Static permittivity and isotopically pure lattice thermal conductivity at 300 K across crystals that contain hafnium

For 8 crystals that contain hafnium the table gives static permittivity and isotopically pure lattice thermal conductivity at 300 K, each value calculated at the r2SCAN level with the unnamed code.

```
crystal,structure,static relative permittivity,"lattice thermal conductivity at 300 K, single isotopes (W/(m K))"
HfTi3O8,C222,94.5,4
Hf3TiO8,P-43m,29.4,4
HfO2,Pca2_1,21.6,11
HfO2,P2_1/c,17.7,12
HfGeO4,I4_1/a,16.2,13
Zr3HfO8,C222,14.5,12
HfSiO4,I4_1/amd,11.6,20
HfSn3O8,C222,9.5,18
```

Looking across the table, a higher static permittivity tends to come with a lower isotopically pure lattice thermal conductivity at 300 K. The tendency does not hold for every pair. HfGeO4 has the higher static permittivity (16.2 against 14.5 for Zr3HfO8), yet its isotopically pure lattice thermal conductivity at 300 K of 13 W/(m K) is higher than that of Zr3HfO8, at 12 W/(m K). If you run down the column, HfTi3O8 has the highest static permittivity at 94.5, and HfSn3O8 has the lowest at 9.5.